Below are mean nearest-neighbour distance, lattice parameter b and Debye temperature for 10 crystals of space group Pm. The values were computed with LDA, using CP2K.

```
crystal	mean nearest-neighbour distance (Å)	b (Å)	elastic Debye temperature (K)
Bi3Sb	2.987	4.44	152.8
HgSnTeSe	2.843	4.12	155.7
Cd4Te2SeS	2.611	4.37	175.0
Al4TeSeS2	2.347	3.77	234.7
Al2GaInSb4	2.651	4.38	257.1
SbAs3	2.567	3.90	262.0
Al3GaSb4	2.632	4.30	284.3
Al2GaInSb2As2	2.512	4.21	286.6
Al2Ga2SbAs3	2.459	4.06	338.8
Al2Ga2SbP3	2.379	3.95	409.0
```

Al2Ga2SbP3 has the highest Debye temperature in the table (409.0 K), Bi3Sb the lowest (152.8 K). Crystals with a larger mean nearest-neighbour distance mostly have a lower Debye temperature. One exception: Al3GaSb4, with mean nearest-neighbour distance 2.632 Å, has a Debye temperature of 284.3 K, while Al4TeSeS2, with mean nearest-neighbour distance 2.347 Å, has 234.7 K. So Al3GaSb4 has the larger mean nearest-neighbour distance but its Debye temperature is higher.